### Crystals that contain germanium: mean nearest-neighbour distance and density

The mean nearest-neighbour distance and density in this table come from PET-MAD-S 1.6 calculations in UPET and cover 17 crystals that contain germanium. The mean atomic mass needs no calculation and follows directly from each formula.

| crystal | structure | mean atomic mass (u) | mean nearest-neighbour distance (Å) | density (g/cm³) |
|---|---|---|---|---|
| WMoSi3Ge | Amm2 | 73 | 2.594 | 8.813 |
| Nb3Ge | Cu3Au type | 88 | 2.897 | 8.480 |
| W2SiGeO8 | Cmm2 | 50 | 1.845 | 8.449 |
| Ge3SnPb2 | I-4m2 | 125 | 2.716 | 6.666 |
| Ge2Sb2Te5 | Cm | 114 | 2.818 | 5.944 |
| BaHgGeSe4 | Ama2 | 104 | 2.532 | 5.606 |
| Zn2SiGeN4 | Pc | 36 | 1.830 | 5.528 |
| Ge3Sn2Te3S2 | Cm | 90 | 2.723 | 5.491 |
| SrLuAl4Ge4 | P2/m | 66 | 2.622 | 5.114 |
| Ge2TeS | Cm | 76 | 2.595 | 5.087 |
| CdGeAsP | I2_12_12_1 | 73 | 2.430 | 5.070 |
| K2Hg3Ge2S8 | C2 | 72 | 2.392 | 4.519 |
| Si3Ge4Sn | R3m | 62 | 2.424 | 4.431 |
| Si5Ge2Sn2C | Imm2 | 54 | 2.324 | 4.251 |
| Si2GeC | P-4m2 | 35 | 2.062 | 3.910 |
| TiGe2O6 | C2 | 32 | 1.748 | 3.509 |
| CaGeCS | Pmm2 | 39 | 2.190 | 3.299 |

Of all entries, Nb3Ge has the largest mean nearest-neighbour distance, at 2.897 Å, and TiGe2O6 has the smallest, at 1.748 Å. Crystals with a larger mean nearest-neighbour distance mostly have a higher mean atomic mass as well, though not in every case. One exception is Nb3Ge: its mean nearest-neighbour distance is larger than that of Ge3SnPb2 (2.897 Å against 2.716 Å), yet its mean atomic mass is lower (88 u against 125 u).